This table holds calculated formation energy, mean nearest-neighbour distance and density for 7 crystals of space group R3m that contain oxygen. The method was PBE+D3, run in SIESTA. Bear in mind that the mean atomic mass is not a computed value. The formula fixes it.

```
crystal,formation energy (eV/atom),mean nearest-neighbour distance (Å),mean atomic mass (u),density (g/cm³)
LiNO3,-1.093,1.45,13.79,2.123
KClO3,-0.930,1.81,24.51,2.557
RbClO3,-0.949,1.84,33.78,3.269
CsClO3,-0.976,1.87,43.27,3.748
Mg3Al2O6,-2.821,1.93,20.26,3.134
Mg3Zn4O7,-2.013,1.99,31.89,4.341
GaInO2,-1.230,2.06,54.14,5.842
```

- The mean nearest-neighbour distance ranges from 1.45 Å for LiNO3 to 2.06 Å for GaInO2.
- On the whole, a crystal with a larger mean nearest-neighbour distance also has a higher density. This is a tendency, not a law.
- Compare Mg3Al2O6 and RbClO3. Mg3Al2O6 has the larger mean nearest-neighbour distance, 1.93 Å against 1.84 Å. But its density, 3.134 g/cm³, is lower than the 3.269 g/cm³ of RbClO3.
- Look at this series, where one element moves down a group: KClO3 1.81 Å, RbClO3 1.84 Å, CsClO3 1.87 Å. The mean nearest-neighbour distance rises at every step.